Calculations with r2SCAN, performed in VASP, provide the mean nearest-neighbour distance and density of 15 crystals of space group I4/mmm, which are shown in the table. The mean atomic mass is not a result of the calculations. It follows directly from the chemical formula.

```
crystal       mean atomic mass (u)  mean nearest-neighbour distance (Å)  density (g/cm³)
SrN2                          38.5                                1.673              4.2
VO2                           27.6                                1.768              2.0
Sc3AlN4                       27.2                                2.151              4.2
TaBe12                        22.2                                2.162              4.3
YSc2InN4                      43.7                                2.315              5.7
Nb2S5                         49.4                                2.327              2.4
Mn2Al                         45.6                                2.396              6.7
KFe2As2                       60.1                                2.575              5.1
NaAgSe                        69.9                                2.595              3.7
ZrSi2                         49.1                                2.655              5.0
CsAuBr3                      113.9                                2.762              5.4
LiAu3                        149.5                                2.809             15.1
MgAl2                         26.1                                2.862              2.4
SnPb4Se5                     134.2                                3.051              7.7
Cs2AgBiI4Br2                 125.0                                3.166              4.9
```

As a rule, though not without exceptions, the crystals whose mean atomic mass is higher are also those whose mean nearest-neighbour distance is larger. Not every pair follows this rule. With 49.4 u against 26.1 u, Nb2S5 has a higher mean atomic mass than MgAl2, but its mean nearest-neighbour distance is smaller: 2.327 Å compared with 2.862 Å. The values of mean nearest-neighbour distance span the interval between SrN2, at 1.673 Å, and Cs2AgBiI4Br2, at 3.166 Å.